Using r2SCAN+rVV10 in the unnamed plane-wave code, we computed the lattice parameter a, density, net spin moment per atom and band gap of 6 crystals of the CdI2 type. The table summarizes what came out.

```
crystal,a (Å),density (g/cm³),net moment per atom (μB),band gap (eV)
FeBr2,3.70,4.9,1.3,0.0
CoBr2,3.72,5.0,1.0,1.5
CoI2,4.01,5.6,1.0,0.9
CoCl2,3.53,3.5,1.0,1.5
CrTe2,3.83,6.5,0.9,0.0
VTe2,3.71,6.5,0.4,0.0
```

- Of the crystals listed, FeBr2 has the largest net spin moment per atom (1.3 μB) and VTe2 has the smallest net spin moment per atom (0.4 μB).
- The table shows an inverse tendency between density and net spin moment per atom. A higher density mostly comes with a smaller net spin moment per atom.
- When FeBr2 and CoCl2 are compared, the tendency is reversed: FeBr2 has the higher density, 4.9 g/cm³ against 3.5 g/cm³, yet its net spin moment per atom is larger, 1.3 μB against 1.0 μB.